**Calculated formation energy and volume per atom of crystals that contain oxygen**

This page collects formation energy and volume per atom for 7 crystals that contain oxygen. All values come from MACE-MPA-0 calculations in MACE.

| crystal | formation energy (eV/atom) | volume per atom (Å³) |
|---|---|---|
| LiInSn2O6 (Pmm2) | −1.644 | 14.291 |
| CaZn3O4 (Cm) | −1.877 | 13.707 |
| ZrGeO3 (Pnma) | −2.418 | 12.944 |
| SrHfTi2O6 (R32) | −3.081 | 11.756 |
| Hf3SnO8 (P2/m) | −3.231 | 12.709 |
| LaYTaNbO8 (P2) | −3.340 | 13.405 |
| Sc2O3 (Pnma) | −3.534 | 10.623 |

For formation energy, the values run between −3.534 eV/atom for Sc2O3 and −1.644 eV/atom for LiInSn2O6. Crystals with a larger volume per atom mostly have a higher formation energy as well. The tendency does not hold for LaYTaNbO8 and SrHfTi2O6. With 13.405 Å³ against 11.756 Å³, LaYTaNbO8 has the larger volume per atom, yet its formation energy (−3.340 eV/atom) is lower than that of SrHfTi2O6 (−3.081 eV/atom).